We ran PBEsol calculations in the unnamed code for 19 copper-doped crystals that contain cobalt, and the table shows the resulting density of states near the Fermi level, change in volume per atom and substitution energy.

```
crystal     crystal structure                      defect  DOS within 0.4 eV of the Fermi level (states/eV per atom)  change in volume (%)  substitution energy (eV)
CoNi2Si6                 Immm  Cu-doped, cell of 36 atoms                                                        0.2                 0.127                       0.8
CoNi3Si8                 Cmmm  Cu-doped, cell of 24 atoms                                                        0.3                 1.678                       2.0
Co3NiSi3Ge                 R3  Cu-doped, cell of 32 atoms                                                        0.3                -0.553                      -0.1
Co3NiSi4                   R3  Cu-doped, cell of 32 atoms                                                        0.4                 0.621                       1.5
Al2GaCo3               P4/mmm  Cu-doped, cell of 24 atoms                                                        0.5                -0.638                       0.9
AlCo                CsCl type  Cu-doped, cell of 32 atoms                                                        0.5                 0.919                       1.1
Co5NiS8                 F-43m  Cu-doped, cell of 56 atoms                                                        0.6                 0.477                       0.4
CoSi                CsCl type  Cu-doped, cell of 32 atoms                                                        0.6                 0.007                      -0.1
LiCo2O4                  Imma  Cu-doped, cell of 28 atoms                                                        0.6                 0.864                       2.1
Mn2CoIrGe2              P-6m2  Cu-doped, cell of 36 atoms                                                        0.7                -0.837                       0.3
MnAlCo2               Heusler  Cu-doped, cell of 32 atoms                                                        0.7                 0.137                       1.0
In2CoAu2                 P3m1  Cu-doped, cell of 30 atoms                                                        0.8                -1.267                       0.3
FeCoB                    Fmmm  Cu-doped, cell of 36 atoms                                                        0.9                 0.168                       0.9
FeCoPt2                P4/mmm  Cu-doped, cell of 32 atoms                                                        0.9                -0.119                       0.5
Co3NiB2                  Cmmm  Cu-doped, cell of 36 atoms                                                        0.9                 0.235                       0.5
TaCo3              Cu3Au type  Cu-doped, cell of 32 atoms                                                        1.0                 0.433                       0.5
V3Co                    Pm-3n  Cu-doped, cell of 32 atoms                                                        1.1                 0.487                       1.1
Mn2Fe2Co                 I4mm  Cu-doped, cell of 25 atoms                                                        1.1                -0.503                       0.3
TiCo2             cubic Laves  Cu-doped, cell of 24 atoms                                                        1.4                 0.691                       0.6
```

Crystals with a larger change in volume per atom tend to have a higher substitution energy as well, though not in every case. One exception is Cu-doped Co5NiS8. Its change in volume per atom is larger than that of Cu-doped Al2GaCo3 (0.477 % against -0.638 %), yet its substitution energy is lower (0.4 eV against 0.9 eV).

The 3 crystals that contain manganese have a mean change in volume per atom of -0.401 %. The others average 0.258 %. The largest change in volume per atom in this set belongs to Cu-doped CoNi3Si8 (1.678 %). The smallest belongs to Cu-doped In2CoAu2 (-1.267 %). The defects are neutral, and their energies are for atoms exchanged with the pure elements.